Here are the change in volume per atom, density of states near the Fermi level and distance to the site's neighbours of 10 point defects in crystals that contain titanium, as obtained from r2SCAN calculations with VASP 6.6.1.

```json
[
  {"crystal": "Ti2In5", "crystal structure": "P4/mbm", "defect": "25% Zr", "change in volume (%)": 2.637, "DOS within 0.4 eV of the Fermi level (states/eV per atom)": 0.605, "mean distance to neighbours (Å)": 3.090},
  {"crystal": "Ti3Au", "crystal structure": "Pm-3n", "defect": "4.17% Hf", "change in volume (%)": 0.900, "DOS within 0.4 eV of the Fermi level (states/eV per atom)": 1.000, "mean distance to neighbours (Å)": 2.993},
  {"crystal": "Ti3Sn", "crystal structure": "P6_3/mmc", "defect": "Pb-doped, cell of 24 atoms", "change in volume (%)": 0.525, "DOS within 0.4 eV of the Fermi level (states/eV per atom)": 1.114, "mean distance to neighbours (Å)": 2.973},
  {"crystal": "Ti3TaSi4", "crystal structure": "Pmmm", "defect": "16.7% Zr", "change in volume (%)": 2.832, "DOS within 0.4 eV of the Fermi level (states/eV per atom)": 0.525, "mean distance to neighbours (Å)": 2.878},
  {"crystal": "TiVSi2", "crystal structure": "Pmmm", "defect": "12.5% W", "change in volume (%)": 0.814, "DOS within 0.4 eV of the Fermi level (states/eV per atom)": 0.616, "mean distance to neighbours (Å)": 2.734},
  {"crystal": "TiMo3N4", "crystal structure": "P-6m2", "defect": "6.25% S", "change in volume (%)": 3.198, "DOS within 0.4 eV of the Fermi level (states/eV per atom)": 0.365, "mean distance to neighbours (Å)": 2.327},
  {"crystal": "HfTi3N4", "crystal structure": "Cmmm", "defect": "25% O", "change in volume (%)": 1.295, "DOS within 0.4 eV of the Fermi level (states/eV per atom)": 0.362, "mean distance to neighbours (Å)": 2.266},
  {"crystal": "HfTi3C2N2", "crystal structure": "P4/mmm", "defect": "Ru-doped, cell of 32 atoms", "change in volume (%)": -0.205, "DOS within 0.4 eV of the Fermi level (states/eV per atom)": 0.323, "mean distance to neighbours (Å)": 2.231},
  {"crystal": "HfTiN2", "crystal structure": "P-3m1", "defect": "12.5% C", "change in volume (%)": 1.216, "DOS within 0.4 eV of the Fermi level (states/eV per atom)": 0.298, "mean distance to neighbours (Å)": 2.220},
  {"crystal": "Ti2C", "crystal structure": "Fd-3m", "defect": "25% B", "change in volume (%)": 2.195, "DOS within 0.4 eV of the Fermi level (states/eV per atom)": 0.566, "mean distance to neighbours (Å)": 2.162}
]
```

Ru-doped HfTi3C2N2 sits at the low end with a change in volume per atom of -0.205 %, and TiMo3N4 with 6.25% S at the high end with 3.198 %. The change in volume per atom does not follow the density of states near the Fermi level in any clear way across these crystals. Compare TiMo3N4 with 6.25% S and HfTi3N4 with 25% O: almost equal in density of states near the Fermi level (0.365 states/eV per atom vs. 0.362 states/eV per atom), yet the change in volume per atom differs clearly (3.198 % vs. 1.295 %).